For 14 films with (111) faces, we calculated the surface energy and mean nearest-neighbour distance with PET-OMAD-S, using UPET 0.3.1. The results are collected in the table that follows.

| crystal | crystal structure | film | surface energy (J/m²) | mean nearest-neighbour distance (Å) |
|---|---|---|---|---|
| LiZn(111) | Fd-3m | 7.0 Å | 0.75 | 2.528 |
| Rh(111) | fcc | 4.4 Å | 2.11 | 2.566 |
| Rb2PdCl6(111) | Fm-3m | 17.1 Å | 0.07 | 2.565 |
| HfAl3(111) | Cu3Au type | 11.7 Å | 1.22 | 2.816 |
| Pt(111) | fcc | 6.9 Å | 1.63 | 2.768 |
| V(111) | bcc | 12.0 Å | 2.77 | 2.432 |
| Au(111) | fcc | 9.3 Å | 0.96 | 2.876 |
| Mo(111) | bcc | 10.0 Å | 3.22 | 2.569 |
| Ru(111) | fcc | 6.6 Å | 2.61 | 2.600 |
| In2Pt(111) | antifluorite | 3.7 Å | 0.79 | 2.734 |
| Pd(111) | fcc | 13.7 Å | 1.55 | 2.736 |
| NiAu3(111) | Cu3Au type | 11.5 Å | 1.16 | 2.731 |
| Mg3Sn(111) | Cu3Au type | 10.3 Å | 0.56 | 3.115 |
| NiSi2(111) | fluorite | 9.4 Å | 1.16 | 2.306 |

There is no evident pattern connecting the mean nearest-neighbour distance with the surface energy among these crystals.